Listed here are 11 crystals of space group Imm2 that contain arsenic with their effective hole mass and band gap, as calculated with PBE in Quantum ESPRESSO. Unlike the other columns, the mean atomic mass comes from the formula and not from any calculation.

| crystal | hole mass (mₑ) | band gap (eV) | mean atomic mass (u) |
|---|---|---|---|
| Al3In2Sb4As | 0.069 | 0.299 | 87.3 |
| AlIn2As2P | 0.076 | 0.333 | 72.9 |
| Al3Ga2Sb4As | 0.090 | 0.442 | 78.2 |
| Ga2InAsP2 | 0.105 | 0.464 | 65.2 |
| Ga7AsP6 | 0.197 | 1.277 | 53.5 |
| Al6InAs6P | 0.248 | 1.284 | 54.1 |
| Al3Ga2As3P2 | 0.336 | 1.360 | 50.7 |
| Al6GaAs6P | 0.249 | 1.406 | 50.9 |
| Al2Ga3AsP4 | 0.336 | 1.412 | 46.2 |
| Al4GaAs2P3 | 0.394 | 1.447 | 42.0 |
| AlGa2AsP2 | 0.209 | 1.490 | 50.5 |

On the whole, the mean atomic mass is lower where the effective hole mass is larger. The tendency does not hold for Al6GaAs6P and AlGa2AsP2: with 0.249 mₑ the effective hole mass of Al6GaAs6P is larger than the 0.209 mₑ of AlGa2AsP2, while the mean atomic mass of Al6GaAs6P, 50.9 u, is higher than that of AlGa2AsP2, 50.5 u. The effective hole mass ranges from 0.069 mₑ for Al3In2Sb4As to 0.394 mₑ for Al4GaAs2P3. Some of these crystals exist only on paper, and calculations like these do not show whether all of them can be made.